This table collects PBE0@PBE results for the band gaps of 9 crystals that contain sulfur. I performed the calculations with GPAW. All structures were relaxed with PBE+D3(BJ) prior to the calculations reported here. The mean atomic mass is taken from the formula of each crystal and does not come from the computations.

| crystal | band gap (eV) | mean atomic mass (u) |
|---|---|---|
| HfS2 (P6_3mc) | 2.52 | 80.9 |
| Sb2Te2S (R3m) | 1.09 | 106.2 |
| ZrHfSe2S2 (P2/m) | 1.74 | 82.0 |
| Sn3Se2S4 (C2/m) | 2.16 | 71.4 |
| Bi2Sb2Te3S3 (Cm) | 1.33 | 114.0 |
| Zr2Se3S3 (Pm) | 1.89 | 64.4 |
| Ga2SeS (Cm) | 2.59 | 62.6 |
| Sb4Se3S3 (Pmn2_1) | 1.98 | 82.0 |
| Al2SeS (P-6m2) | 2.65 | 41.2 |

- The band gap ranges from 1.09 eV for Sb2Te2S to 2.65 eV for Al2SeS.
- I observe a tendency for the mean atomic mass to decrease as the band gap increases, with some exceptions.
- Compare HfS2 and Zr2Se3S3. The band gap of HfS2 is larger (2.52 eV against 1.89 eV), but its mean atomic mass is higher (80.9 u against 64.4 u), contrary to the tendency.